Listed below are 9 films that contain silicon with their mean nearest-neighbour distance and surface energy. The values were calculated in UPET 0.3.1 at the PET-MAD-S 1.6 level.

| crystal | crystal structure | film | mean nearest-neighbour distance (Å) | surface energy (J/m²) |
|---|---|---|---|---|
| ZrSiC2(10-10) | P6_3mc | 8.5 Å | 1.9184 | 1.3 |
| MoSiC2(11-20) | P6_3mc | 7.7 Å | 1.8800 | 2.0 |
| TiSi(100) | Cmmm | 7.2 Å | 2.6149 | 1.7 |
| RhSi(001) | P2_1/c | 7.7 Å | 2.3841 | 1.6 |
| WSi2(110) | I4/mmm | 6.8 Å | 2.5515 | 2.3 |
| NbW2Si6(100) | C2/m | 4.0 Å | 2.4585 | 1.8 |
| SiGe2C(11-20) | P3m1 | 9.0 Å | 2.0677 | 0.8 |
| NiSi(001) | P2_13 | 6.7 Å | 2.3093 | 1.0 |
| Ti3MoSi2C6(100) | C2 | 14.5 Å | 1.9152 | 1.8 |

The mean nearest-neighbour distance and the surface energy appeared unrelated across the table. The mean nearest-neighbour distance ranged from 1.8800 Å for MoSiC2(11-20) to 2.6149 Å for TiSi(100).